Calculations with PBEsol in VASP gave the formation energy and volume per atom of 7 crystals of space group P4/mmm that contain oxygen, which the table reports.

```
crystal	formation energy (eV/atom)	volume per atom (Å³)
LaYTi2O6	-3.223	11.6
Ba2ScNbO6	-3.215	13.8
Ba3Nb2SnO9	-2.781	13.7
BaSrW2O6	-2.474	12.8
Ca2NbBiO6	-2.199	14.7
La2HgSnO6	-1.908	14.6
In3ClO4	-1.255	15.4
```

The formation energy and the volume per atom tend to rise together: where the formation energy is higher, the volume per atom is mostly larger as well. The tendency does not hold for BaSrW2O6 compared with Ba2ScNbO6. Although the formation energy of BaSrW2O6 is higher, at -2.474 eV/atom against -3.215 eV/atom, its volume per atom of 12.8 Å³ is smaller than the 13.8 Å³ of Ba2ScNbO6. In3ClO4 shows the highest formation energy in the table, -1.255 eV/atom. The lowest formation energy, -3.223 eV/atom, belongs to LaYTi2O6. Whether each of these crystals can be made is not settled by such calculations, and some of them exist only on paper.